## Calculated density of states near the Fermi level and work function for films with (111) faces

For 12 films with (111) faces, the density of states near the Fermi level and work function were computed at the PBEsol level with VASP 6.6.1. The values are given in the table.

\begin{tabular}{lrrrr}
\hline
crystal & crystal structure & film & DOS within 0.2 eV of the Fermi level (states/eV per atom) & work function (eV) \\
\hline
Nb(111) & bcc & 8.5 Å & 1.3 & 3.84 \\
AlCo3(111) & Cu3Au type & 4.1 Å & 1.2 & 4.85 \\
Ga2Au(111) & antifluorite & 3.5 Å & 0.4 & 4.31 \\
Ta2Co3Si4(111) & – & 9 Å, Ta at the surface & 0.5 & 3.77 \\
Pt(111) & fcc & 20.5 Å & 1.8 & 5.79 \\
AuBiSb(111) & – & 8 Å, Sb at the surface & 0.6 & 4.55 \\
TiTa6(111) & – & 13 Å, Ti at the surface & 1.4 & 3.44 \\
Co(111) & – & 8 Å, Co at the surface & 0.8 & 5.11 \\
ZnPt3(111) & Cu3Au type & 6.7 Å & 1.0 & 5.34 \\
Au(111) & fcc & 4.7 Å & 0.3 & 5.55 \\
Al3Rh(111) & Cu3Au type & 6.7 Å & 0.4 & 4.46 \\
In2Au(111) & – & 11 Å, In at the surface & 0.4 & 4.13 \\
\hline
\end{tabular}

Within this set of crystals, the work function showed no clear dependence on the density of states near the Fermi level. Of the crystals listed, Pt(111) had the largest work function (5.79 eV) and TiTa6(111) the smallest (3.44 eV).